Here the calculated mean nearest-neighbour distance and refractive index are shown for 9 crystals of space group C2. The values come from PBE calculations carried out in VASP 6.6.1.

<table>
<tr><th>crystal</th><th>mean nearest-neighbour distance (Å)</th><th>long-wavelength refractive index</th></tr>
<tr><td>Ti2SiO6</td><td>1.72</td><td>1.8</td></tr>
<tr><td>Al2B3Sb5</td><td>2.39</td><td>3.7</td></tr>
<tr><td>Al2B3As5</td><td>2.18</td><td>3.3</td></tr>
<tr><td>Al2B3P5</td><td>2.07</td><td>3.2</td></tr>
<tr><td>Si2GeO6</td><td>1.64</td><td>1.6</td></tr>
<tr><td>Si3GeO8</td><td>1.64</td><td>1.5</td></tr>
<tr><td>Y2TaNbO8</td><td>1.97</td><td>2.2</td></tr>
<tr><td>Cd4P6ICl</td><td>2.45</td><td>3.1</td></tr>
<tr><td>SiO2</td><td>1.63</td><td>1.4</td></tr>
</table>

As a general tendency, the refractive index and the mean nearest-neighbour distance rise together: crystals whose refractive index is higher usually have a larger mean nearest-neighbour distance. This does not hold for Al2B3As5 and Cd4P6ICl. Although Al2B3As5 has the higher refractive index of the two (3.3 against 3.1), its mean nearest-neighbour distance is smaller, at 2.18 Å against 2.45 Å.